Bulk modulus, mean nearest-neighbour distance and shear modulus of crystals that contain tellurium

We ran PBE calculations in VASP 6.6.1 for 10 crystals that contain tellurium. The table shows the resulting bulk modulus, mean nearest-neighbour distance and shear modulus. These calculations do not show whether all of these crystals can be made. Some exist only on paper.

| crystal | bulk modulus (GPa) | mean nearest-neighbour distance (Å) | shear modulus (GPa) |
|---|---|---|---|
| Hg4Te3Se (P3m1) | 35 | 2.819 | 12.4 |
| Ge4TeS3 (Pm-3m) | 59 | 2.809 | 44.5 |
| Mg2Cd2Te3Se (R3m) | 37 | 2.749 | 13.1 |
| InCuTe2 (P-4m2) | 43 | 2.674 | 19.0 |
| ScCuTe2 (P3m1) | 55 | 2.670 | 23.2 |
| Mg2ZnCdTe2Se2 (Cmm2) | 41 | 2.614 | 15.8 |
| Mg3ZnTeS3 (Amm2) | 51 | 2.457 | 19.5 |
| Zn4TeSeS2 (P3m1) | 57 | 2.425 | 27.1 |
| Zn4CdTeS4 (R3m) | 58 | 2.407 | 25.4 |
| SiTeS (I2_12_12_1) | 18 | 2.294 | 13.6 |

We see no clear link between the mean nearest-neighbour distance and the shear modulus here.